This table collects our PW91 results for the band gap, density of states near the Fermi level, volume per atom and density of 14 crystals that contain gallium. We run all calculations in GPAW.

| crystal | band gap (eV) | DOS within 0.2 eV of the Fermi level (states/eV per atom) | volume per atom (Å³) | density (g/cm³) |
|---|---|---|---|---|
| TiGa (P4/mmm) | 0.00 | 0.730 | 15.762 | 6.2 |
| Li3Ga (Fm-3m) | 0.00 | 0.400 | 16.236 | 2.3 |
| TaGa (P4/mmm) | 0.00 | 0.430 | 16.755 | 12.4 |
| Ga3Pt2 (P-3m1) | 0.00 | 0.232 | 17.041 | 11.7 |
| Al2Ga (CdI2 type) | 0.00 | 0.390 | 17.298 | 4.0 |
| GaP (rock salt) | 0.00 | 0.564 | 17.357 | 4.8 |
| HfGa2 (P6/mmm) | 0.00 | 0.370 | 17.638 | 10.0 |
| GaP (WC type) | 0.00 | 0.375 | 18.136 | 4.6 |
| CaZn2Ga2 (P4/nmm) | 0.00 | 0.330 | 19.526 | 5.3 |
| SrZn2Ga2 (P4/nmm) | 0.00 | 0.357 | 20.896 | 5.7 |
| GaSe (NiAs type) | 0.00 | 0.300 | 21.443 | 5.8 |
| KZn2Ga2 (P4/nmm) | 0.00 | 0.458 | 22.055 | 4.7 |
| BaZn2Ga2 (P4/nmm) | 0.00 | 0.477 | 22.643 | 6.0 |
| GaAuAsP (P3m1) | 0.00 | 0.555 | 22.889 | 6.8 |

We find no clear link between density of states near the Fermi level and volume per atom here. A close match in density of states near the Fermi level (0.564 states/eV per atom for GaP (rock salt), 0.555 states/eV per atom for GaAuAsP) does not carry over to the volume per atom, which is 17.357 Å³ for GaP (rock salt) and 22.889 Å³ for GaAuAsP.